### Formation energy and density of states near the Fermi level of selected crystals that contain lithium

The table below lists formation energy and density of states near the Fermi level for 9 crystals that contain lithium, calculated with PBEsol in CP2K. Mean atomic mass comes from the formula alone, not from the calculations.

```
crystal        structure  formation energy (eV/atom)  mean atomic mass (u)  DOS within 0.2 eV of the Fermi level (states/eV per atom)
Li4RhH4             I4/m                      -0.437                  15.0                                                       0.13
Li3Ga2              R-3m                      -0.349                  32.1                                                       0.18
Li4ZnIn2Co           R3m                      -0.138                  47.7                                                       0.46
Li3Ag3Sn2           Pmm2                      -0.254                  72.7                                                       0.24
LiPb           CsCl type                      -0.281                 107.1                                                       0.34
Li4In2CoPd           R3m                      -0.241                  52.8                                                       0.56
LiInSn      half-Heusler                      -0.142                  80.2                                                       0.43
Li2Mg4CoAu          R-3m                      -0.079                  45.9                                                       0.50
LiCdSn          P6_3/mmc                      -0.141                  79.4                                                       0.39
```

In most cases, the crystal with the higher density of states near the Fermi level also has the higher formation energy. Compare Li4In2CoPd with Li4ZnIn2Co: density of states near the Fermi level 0.56 states/eV per atom against 0.46 states/eV per atom, so Li4In2CoPd has the higher density of states near the Fermi level. Its formation energy, -0.241 eV/atom, is still lower than the -0.138 eV/atom of Li4ZnIn2Co.